Table of minimum direct gap and mean nearest-neighbour distance for crystals of three elements

I calculated the minimum direct gap and mean nearest-neighbour distance of 9 crystals of three elements with rSCAN, using VASP, and collected the results in the table below.

```
crystal   structure  minimum direct gap (eV)  mean nearest-neighbour distance (Å)
In4As3P          Cm                      0.3                                 2.60
BaLiBi        P-6m2                      0.7                                 3.14
AlGa2As3       Imm2                      1.4                                 2.45
YAl2N3        P-3m1                      1.8                                 2.14
AlInP2         P3m1                      2.1                                 2.41
Li2PdO2        Immm                      2.1                                 1.95
MgBe2P2       P-3m1                      3.1                                 2.30
ScAlN2         P3m1                      3.6                                 1.94
Zr2HfO6       P-3m1                      4.2                                 2.18
```

I find the largest minimum direct gap for Zr2HfO6 (4.2 eV) and the smallest minimum direct gap for In4As3P (0.3 eV). As a rule, the mean nearest-neighbour distance is smaller where the minimum direct gap is larger, though not in every case. Against this tendency, the mean nearest-neighbour distance of MgBe2P2 (2.30 Å) is larger than that of YAl2N3 (2.14 Å), although MgBe2P2 has a larger minimum direct gap (3.1 eV against 1.8 eV). I see the same kind of exception for Zr2HfO6 and Li2PdO2. With 4.2 eV, Zr2HfO6 has a larger minimum direct gap than Li2PdO2 with 2.1 eV, but its mean nearest-neighbour distance of 2.18 Å is larger than the 1.95 Å of Li2PdO2.